## Values of maximum zone-centre phonon frequency without LO shift, mean nearest-neighbour distance, density and Poisson's ratio in crystals of space group Pmm2

Calculated maximum zone-centre phonon frequency without LO shift, mean nearest-neighbour distance, density and Poisson's ratio (method MACE-MPA-0, code MACE) are tabulated for 11 crystals of space group Pmm2.

| crystal | max. phonon at Γ, no LO shift (cm⁻¹) | mean nearest-neighbour distance (Å) | density (g/cm³) | Poisson's ratio |
|---|---|---|---|---|
| CoAgAu2 | 167.8 | 2.82 | 14.08 | 0.39 |
| Co2AgSn | 214.6 | 2.63 | 9.50 | 0.35 |
| Fe2CoNi | 234.4 | 2.49 | 8.25 | 0.34 |
| Fe2Ni6Pd3Pt | 242.7 | 2.57 | 10.61 | 0.32 |
| MnNi6Pt | 260.5 | 2.53 | 10.55 | 0.32 |
| Ba10Al10InSn | 267.3 | 3.19 | 4.33 | 0.25 |
| ScTaAlGa | 272.6 | 2.82 | 7.75 | 0.28 |
| TaNbCN | 532.9 | 2.25 | 10.96 | 0.33 |
| Mo2AsN | 549.2 | 2.33 | 8.87 | 0.39 |
| BaZr2SnO6 | 668.5 | 2.19 | 5.78 | 0.30 |
| BaTi2SnO6 | 809.3 | 2.00 | 4.88 | 0.21 |

The mean Poisson's ratio is 0.25 for the 3 crystals that contain barium and 0.34 for all others. The density follows the Poisson's ratio in most cases: a higher Poisson's ratio, a higher density. Mo2AsN and TaNbCN do not follow this: Mo2AsN has the higher Poisson's ratio (0.39 against 0.33), but its density is lower (8.87 g/cm³ against 10.96 g/cm³).